**Density of states near the Fermi level, mean nearest-neighbour distance, work function and surface energy of films that contain tantalum**

Calculated with PBEsol in VASP, the density of states near the Fermi level, mean nearest-neighbour distance, work function and surface energy of 10 films that contain tantalum are listed here.

```
crystal,crystal structure,film,DOS within 0.2 eV of the Fermi level (states/eV per atom),mean nearest-neighbour distance (Å),work function (eV),surface energy (J/m²)
Zr2TaC3(001),I4/mmm,6.9 Å,0.3,2.22,3.345,1.76
ZrTa2C3(001),I4/mmm,6.8 Å,0.3,2.19,3.635,1.88
HfTaCN(11-20),R3m,6.3 Å,0.4,2.11,3.763,3.29
Ta2AlC(11-20),R-3m,6.2 Å,0.5,2.28,3.827,2.77
Ta2Be(101),I4/mcm,3.8 Å,1.0,2.42,4.202,3.01
Ta2NbRu3(110),P4/mmm,6.4 Å,0.8,2.63,4.620,2.58
TaGe2Sb(11-20),R3m,7.3 Å,0.5,2.64,4.652,0.78
TaWMo(010),Fmm2,4.5 Å,1.1,2.60,4.662,3.06
Ti2TaMo3(010),Cmmm,9.2 Å,1.1,2.67,4.693,2.49
Ta2NbN3(10-10),P-62m,9.0 Å,0.5,2.03,4.701,3.56
```

With work function 4.693 eV for Ti2TaMo3(010) and 4.701 eV for Ta2NbN3(10-10), the two are close, yet their densities of states near the Fermi level differ clearly: 1.1 states/eV per atom against 0.5 states/eV per atom. Work function and density of states near the Fermi level tend to rise together in this table. The tendency fails for Ta2NbN3(10-10) and Ta2Be(101): work function 4.701 eV against 4.202 eV, density of states near the Fermi level 0.5 states/eV per atom against 1.0 states/eV per atom. The crystal with the larger work function, Ta2NbN3(10-10), has the lower density of states near the Fermi level. Mean density of states near the Fermi level: 0.4 states/eV per atom for the 4 crystals that contain carbon, 0.8 states/eV per atom for the others.